### Calculated work function, density of states near the Fermi level and mean nearest-neighbour distance of films that contain cadmium

Using GPAW 26.7.0 with PBEsol, I calculated the work function, density of states near the Fermi level and mean nearest-neighbour distance of 15 films that contain cadmium, and these are the values.

| crystal | crystal structure | film | work function (eV) | DOS within 0.2 eV of the Fermi level (states/eV per atom) | mean nearest-neighbour distance (Å) |
|---|---|---|---|---|---|
| CaCdPb(10-10) | P-62m | 20.0 Å | 3.27 | 0.3 | 3.057 |
| Zr3Cd(111) | Cu3Au type | 7.6 Å | 4.07 | 1.5 | 3.046 |
| InCd3(010) | Immm | 11.1 Å | 3.85 | 0.3 | 2.910 |
| CdGeTe2(100) | – | 12 Å, Cd at the surface | 4.68 | 0.3 | 2.873 |
| Li2TlCd(110) | F-43m | 7.1 Å | 3.97 | 0.4 | 2.866 |
| Li3Cd(110) | Fm-3m | 9.3 Å | 3.32 | 0.6 | 2.812 |
| Ca2MgCdSi2(11-20) | – | 9 Å, Cd at the surface | 4.05 | 0.6 | 2.798 |
| LiCd(111) | – | 8 Å, Cd at the surface | 4.09 | 0.4 | 2.786 |
| Li2CdAg3(001) | – | 14 Å, Cd at the surface | 4.10 | 0.4 | 2.747 |
| CdSn2As2(11-20) | R-3m | 6.1 Å | 4.20 | 0.4 | 2.693 |
| CdSe(110) | – | 8 Å, Se at the surface | 5.02 | 0.1 | 2.650 |
| CdCuGe(010) | Ima2 | 9.5 Å | 4.12 | 0.4 | 2.529 |
| GaCdNiSn(10-10) | – | 7 Å, Ga at the surface | 4.13 | 0.4 | 2.496 |
| MnCdCoSi(110) | P4mm | 5.8 Å | 4.55 | 0.8 | 2.421 |
| Al3Cd2B10(11-20) | – | 8 Å, Cd at the surface | 4.41 | 0.2 | 1.916 |

CdSe(110) has the largest work function in the table (5.02 eV), and CaCdPb(10-10) has the smallest work function (3.27 eV). Crystals with a larger work function mostly have a smaller mean nearest-neighbour distance. Compared with Li2CdAg3(001), CdGeTe2(100) has a larger work function (4.68 eV against 4.10 eV) and still a mean nearest-neighbour distance that is larger (2.873 Å against 2.747 Å).